Calculated effective hole mass, band gap and effective electron mass of crystals of three elements

Here we compare 9 crystals of three elements by their effective hole mass, band gap and effective electron mass. The values are not measured but calculated, with vdW-DF in SIESTA. All structures had first been relaxed with PBEsol, and the calculations were then done on them. The mean atomic mass is not a result of the calculations. It follows directly from the chemical formula.

| crystal | structure | hole mass (mₑ) | mean atomic mass (u) | band gap (eV) | electron mass (mₑ) |
|---|---|---|---|---|---|
| Li4I3Br | Pm-3m | 0.9 | 61 | 4.52 | 0.5 |
| Na3LiS4 | P-6m2 | 0.9 | 26 | 1.34 | 0.5 |
| MgSiO3 | C2/m | 2.8 | 20 | 4.79 | 0.4 |
| Mg4ZnO5 | R-3m | 1.2 | 24 | 3.79 | 0.4 |
| ScInN2 | P3m1 | 1.0 | 47 | 0.72 | 0.2 |
| LuYO3 | P2/m | 0.9 | 62 | 4.33 | 0.6 |
| HfSnS4 | Imma | 0.4 | 71 | 0.40 | 0.3 |
| Zn4CdO5 | Cm | 0.4 | 45 | 0.73 | 0.1 |
| Si3SnO8 | P2/m | 1.4 | 28 | 3.01 | 0.5 |

On the whole, the mean atomic mass is lower where the effective hole mass is larger, though the tendency is not without exceptions. Compare LuYO3 with Zn4CdO5. The effective hole mass of LuYO3 is 0.9 mₑ, that of Zn4CdO5 0.4 mₑ, and yet the mean atomic mass of LuYO3 (62 u) is higher than that of Zn4CdO5 (45 u).